The rows hold 17 crystals that contain silver. Their formation energy, density and mean nearest-neighbour distance are calculated values, obtained with MACE-MPA-0+D3(BJ) in MACE 0.3.16. The mean atomic mass was not computed. It is read off the chemical formula.

\begin{tabular}{lrrrrr}
\hline
crystal & structure & formation energy (eV/atom) & density (g/cm³) & mean atomic mass (u) & mean nearest-neighbour distance (Å) \\
\hline
InAgS2 & P-4m2 & -0.474 & 4.902 & 71.7 & 2.50 \\
AgAuS & Cmcm & 0.043 & 9.476 & 112.3 & 2.43 \\
InAgI4 & P2/m & -0.711 & 5.948 & 121.7 & 2.94 \\
AlAgO2 & P3m1 & -2.068 & 6.309 & 41.7 & 1.99 \\
LaTa2AgO7 & P4/mmm & -2.729 & 7.314 & 65.5 & 2.11 \\
GaAgBr4 & Cmcm & -0.890 & 4.088 & 82.9 & 2.43 \\
AgBiH4O4 & P2/m & -1.013 & 5.745 & 38.5 & 1.26 \\
LuAgSeO & I4\_1md & -1.581 & 8.666 & 94.5 & 2.30 \\
In2Ag3BiO6 & C2/m & -1.101 & 7.396 & 71.5 & 2.14 \\
ScAl2Ag3O6 & C2/m & -2.217 & 5.953 & 43.2 & 2.00 \\
Cu3AgO2 & Cmce & -0.349 & 6.568 & 55.1 & 1.89 \\
AlInAg2O4 & P-6m2 & -1.590 & 6.748 & 52.7 & 2.07 \\
Ag2S & P2\_12\_12\_1 & -0.070 & 7.638 & 82.6 & 2.57 \\
LiAgO & I4/mmm & -1.134 & 5.477 & 43.6 & 1.98 \\
AgH2ClO & Cmcm & -0.896 & 3.884 & 32.3 & 1.51 \\
Ga2CuAgSe4 & I-4 & -0.444 & 5.609 & 78.3 & 2.44 \\
ZnAg2SiO4 & Pc & -1.558 & 5.868 & 46.7 & 1.86 \\
\hline
\end{tabular}

At the top for mean nearest-neighbour distance stands InAgI4, with 2.94 Å. At the bottom stands AgBiH4O4, with 1.26 Å. Where the mean atomic mass is higher, the mean nearest-neighbour distance is mostly larger too. One exception is LuAgSeO. Its mean atomic mass is higher than that of InAgS2, 94.5 u against 71.7 u. Yet its mean nearest-neighbour distance is smaller, 2.30 Å against 2.50 Å.